In this example we look at 11 films with (010) faces. For each of them the table gives the electron affinity, ionisation energy and minimum direct gap, all calculated with PBE+rVV10L using VASP. The structures used here were not relaxed with the same method but had been relaxed beforehand with PBEsol.

| crystal | crystal structure | film | electron affinity (eV) | ionisation energy (eV) | minimum direct gap (eV) |
|---|---|---|---|---|---|
| PbF2(010) | Pnma | 7.7 Å | 2.235 | 6.58 | 4.3 |
| Ca2SnO4(010) | Pbam | 9.7 Å | 2.508 | 5.19 | 2.7 |
| RbYCdAs2(010) | Cmc2_1 | 7.5 Å | 3.076 | 3.44 | 0.4 |
| YIn2N3(010) | Immm | 7.2 Å | 3.710 | 4.11 | 0.4 |
| ScAlIn2N4(010) | – | 8 Å, N at the surface | 3.732 | 4.90 | 1.2 |
| SnPb5Se6(010) | C2/m | 12.9 Å | 3.796 | 4.34 | 0.6 |
| ZrHfO4(010) | Pc | 5.0 Å | 3.799 | 7.23 | 3.5 |
| Ge2Sb2Te5(010) | Cm | 6.0 Å | 3.809 | 4.32 | 0.5 |
| AlGaInAs3(010) | Imm2 | 8.2 Å | 4.058 | 5.02 | 1.2 |
| AlGa2As3(010) | Imm2 | 12.1 Å | 4.239 | 5.10 | 1.3 |
| Sc5Al5In10Sb4N16(010) | – | 8 Å, Sb at the surface | 4.424 | 5.33 | 0.9 |

There is a clear trend between the ionisation energy and the minimum direct gap. On the whole, the crystals with a higher ionisation energy also show a larger minimum direct gap. Not every pair follows the trend, however. Sc5Al5In10Sb4N16(010) has a higher ionisation energy than AlGa2As3(010), with 5.33 eV compared with 5.10 eV, but its minimum direct gap of 0.9 eV is smaller than the 1.3 eV of AlGa2As3(010).